Results for crystals of four elements: mean nearest-neighbour distance, density and effective electron mass

The table below lists the mean nearest-neighbour distance, density and effective electron mass of 18 crystals of four elements, calculated with LDA in CP2K.

| crystal | mean nearest-neighbour distance (Å) | density (g/cm³) | electron mass (mₑ) |
|---|---|---|---|
| SnPbBi2O6 (R-3) | 2.15 | 8.915 | 0.73 |
| YScIn2N4 (Cm) | 2.27 | 7.019 | 0.17 |
| ScBi2SbSe6 (R3m) | 2.79 | 6.817 | 0.25 |
| YScGa2N4 (R-3m) | 2.19 | 6.329 | 0.43 |
| Cd4PbTe4Se (R3m) | 2.76 | 6.068 | 0.17 |
| ScIn2Cu3O6 (C2/m) | 1.90 | 5.935 | 0.62 |
| AlGaCu2O4 (P-3m1) | 1.86 | 5.871 | 0.55 |
| MgZnBrN (R3m) | 2.28 | 5.265 | 0.15 |
| ZnCdSeS (P3m1) | 2.42 | 5.241 | 0.08 |
| AlGa2BAs4 (Cm) | 2.25 | 5.006 | 0.33 |
| Al2GaIn2As5 (Imm2) | 2.47 | 4.985 | 0.04 |
| Sc3Ga2InN6 (P3m1) | 2.01 | 4.980 | 0.28 |
| AlGaIn2S6 (R3) | 2.43 | 4.462 | 0.10 |
| Al3Ga5As5P3 (P3m1) | 2.39 | 4.367 | 0.10 |
| AlGaIn2S6 (Cm) | 2.37 | 4.231 | 0.17 |
| ZnCd2Br4F2 (I4/mmm) | 2.30 | 4.184 | 0.25 |
| Na3SeO4F (I4/mcm) | 1.98 | 3.509 | 0.61 |
| Al5SbAs2P2 (Imm2) | 2.43 | 3.465 | 0.37 |

- The effective electron mass and the density do not appear to be related in any systematic way here.
- The highest density in the table belongs to SnPbBi2O6 (8.915 g/cm³), the lowest to Al5SbAs2P2 (3.465 g/cm³).
- For the 7 crystals that contain aluminium, the density averages 4.627 g/cm³. The corresponding figure for the other crystals is 5.842 g/cm³.